Calculations with PBE in FLEUR MaX-R8.1 provided the density of states near the Fermi level and maximum atomic spin moment of the 11 crystals of four elements in the table. Prior to these calculations, the crystal structures were relaxed with LDA. Mean atomic masses were computed from the formula of each crystal and are not results of the calculations.

```
crystal	DOS within 0.2 eV of the Fermi level (states/eV per atom)	mean atomic mass (u)	max. spin moment of an atom (μB)
Sm2YZn4Cd (R-3m)	1.855	95.44	5.578
Mn6ZnGeC2 (P4/mmm)	0.721	49.17	1.677
Fe2CoNiB4 (Pm)	0.486	34.07	0.621
TiMnPb2O6 (P4/mmm)	0.116	61.32	2.494
Fe2CoPtB2 (Fmm2)	0.843	64.55	1.988
MnFeCo3Pt3 (Pmmm)	1.242	109.10	2.892
VCu2BrN2 (P-6m2)	0.621	47.66	0.552
Mn2Al2GePb (P4mm)	0.598	73.94	1.715
RbInCuN2 (P-4m2)	0.920	58.37	0.000
MnFeCo3Ni3 (Pmmm)	1.128	57.96	2.661
LaMn2BiSb (P3m1)	0.594	115.91	3.486
```

Among the listed crystals, the maximum atomic spin moment is largest for Sm2YZn4Cd (5.578 μB) and smallest for RbInCuN2 (0.000 μB). With some exceptions, the crystals with a higher mean atomic mass are also those with a larger maximum atomic spin moment. One deviation concerns Mn2Al2GePb and MnFeCo3Ni3: with 73.94 u against 57.96 u, Mn2Al2GePb has the higher mean atomic mass, yet its maximum atomic spin moment, 1.715 μB, is smaller than the 2.661 μB of MnFeCo3Ni3. Although the mean atomic mass of RbInCuN2 (58.37 u) is close to that of MnFeCo3Ni3 (57.96 u), their maximum atomic spin moment differs markedly: 0.000 μB against 2.661 μB.